For 14 crystals that contain arsenic, I give the volume per atom, maximum zone-centre phonon frequency without LO shift and density below. These are calculated values, obtained with PBE+D3 as implemented in CP2K. The mean atomic mass is not a calculated result. It follows directly from the formula.

| crystal | structure | volume per atom (Å³) | max. phonon at Γ, no LO shift (cm⁻¹) | density (g/cm³) | mean atomic mass (u) |
|---|---|---|---|---|---|
| Ag2PbAsI | P3m1 | 27.921 | 185.3 | 7.431 | 124.95 |
| AsTe | rock salt | 25.933 | 141.1 | 6.484 | 101.26 |
| In2SbAs | P-4m2 | 32.480 | 193.2 | 5.449 | 106.58 |
| InAs | zinc blende | 29.124 | 205.4 | 5.409 | 94.87 |
| InAs | wurtzite | 29.154 | 208.4 | 5.404 | 94.87 |
| GaIn2As3 | Imm2 | 27.144 | 259.7 | 5.344 | 87.35 |
| AlIn3As3N | P3m1 | 24.046 | 667.1 | 5.268 | 76.28 |
| Ga3SbAs2 | I-4m2 | 25.451 | 253.5 | 5.228 | 80.13 |
| BAs | zinc blende | 13.784 | 693.7 | 5.164 | 42.87 |
| In2AsP | P3m1 | 27.644 | 297.9 | 5.039 | 83.88 |
| Ga4SbAs2P | P-42m | 24.189 | 323.8 | 4.990 | 72.68 |
| AlB2AsP2 | P3m1 | 15.142 | 754.2 | 3.390 | 30.91 |
| Ca4SnAs | I4mm | 29.471 | 234.0 | 3.324 | 58.99 |
| SiGeAs2Cl2 | C2 | 30.507 | 491.3 | 2.916 | 53.58 |

The highest density in the table belongs to Ag2PbAsI, at 7.431 g/cm³, and the lowest to SiGeAs2Cl2, at 2.916 g/cm³. Crystals with a higher density mostly have a higher mean atomic mass as well, though not in every case.

I note an exception in AlIn3As3N and In2AsP. The density is 5.268 g/cm³ for AlIn3As3N and 5.039 g/cm³ for In2AsP, and the mean atomic mass is 76.28 u and 83.88 u, so the mean atomic mass of AlIn3As3N is lower. Although its atoms are heavier, In2AsP is less dense than AlIn3As3N because they take up more room: 27.644 Å³ per atom against 24.046 Å³. Density is mean atomic mass over volume per atom, so this accounts for the difference.